Below you'll find the effective hole mass, minimum direct gap and effective electron mass of 9 crystals that contain sulfur. Everything was calculated in VASP 6.6.1 at the mTASK level. Before any of this, the crystal structures were relaxed using r2SCAN. The mean atomic mass follows directly from the chemical formula, so no calculation was needed for it.

\begin{tabular}{lrrrr}
\hline
crystal & hole mass (mₑ) & mean atomic mass (u) & minimum direct gap (eV) & electron mass (mₑ) \\
\hline
LiTa2AgS6 (R3) & 1.042 & 66.91 & 1.478 & 0.514 \\
AlAg2BS4 (I-4) & 0.970 & 47.72 & 3.790 & 0.415 \\
CuInS2 (P-4m2) & 0.440 & 60.62 & 0.941 & 0.168 \\
Mg3Hg2S5 (I-4m2) & 0.785 & 63.44 & 2.162 & 0.400 \\
Cd3TeSeS (Imm2) & 0.359 & 95.98 & 2.040 & 0.164 \\
Al2SeS2 (Imm2) & 0.864 & 39.41 & 2.849 & 0.414 \\
Zn3BeS4 (P-43m) & 0.507 & 41.67 & 4.861 & 0.400 \\
Zn3TeSeS (Imm2) & 0.345 & 72.46 & 2.679 & 0.189 \\
In2SeS2 (Imm2) & 1.123 & 74.55 & 1.849 & 0.299 \\
\hline
\end{tabular}

In2SeS2 has the largest effective hole mass here, 1.123 mₑ. At the other end is Zn3TeSeS, with 0.345 mₑ. There's a general trend here: the larger the effective electron mass, the larger the effective hole mass, more or less. Al2SeS2 and In2SeS2 don't follow the trend. The effective electron mass of Al2SeS2 is 0.414 mₑ, that of In2SeS2 0.299 mₑ, yet Al2SeS2 has the smaller effective hole mass: 0.864 mₑ against 1.123 mₑ.